Calculated band gap and mean nearest-neighbour distance of films with (11-20) faces

This table covers 9 films with (11-20) faces. For each of them it gives the band gap and mean nearest-neighbour distance. The values come from PBEsol calculations run in VASP.

```
crystal           crystal structure                     film  band gap (eV)  mean nearest-neighbour distance (Å)
AlGaO3(11-20)                   R3m                   10.8 Å           2.27                                 1.85
LiInO2(11-20)                  R-3m                    9.5 Å           1.57                                 2.05
NaSbTe2(11-20)                 R-3m                    4.4 Å           1.31                                 2.85
AlBPN(11-20)                    R3m                    9.5 Å           0.94                                 1.72
GaIn2AsN2(11-20)               P3m1                    5.4 Å           0.17                                 2.10
Lu2Mg3Sc(11-20)                   –  10 Å, Sc at the surface           0.00                                 3.14
Y2C(11-20)                        –    7 Å, Y at the surface           0.00                                 2.28
LuTe(11-20)               NiAs type                   10.0 Å           0.00                                 2.91
NiS(11-20)                NiAs type                    6.8 Å           0.00                                 2.20
```

In most pairs of crystals, the one with the larger band gap has the smaller mean nearest-neighbour distance. An exception appears with LiInO2(11-20) and AlBPN(11-20). With 1.57 eV, LiInO2(11-20) has the larger band gap, while AlBPN(11-20) has 0.94 eV. The mean nearest-neighbour distance of LiInO2(11-20), 2.05 Å, is larger than the 1.72 Å of AlBPN(11-20).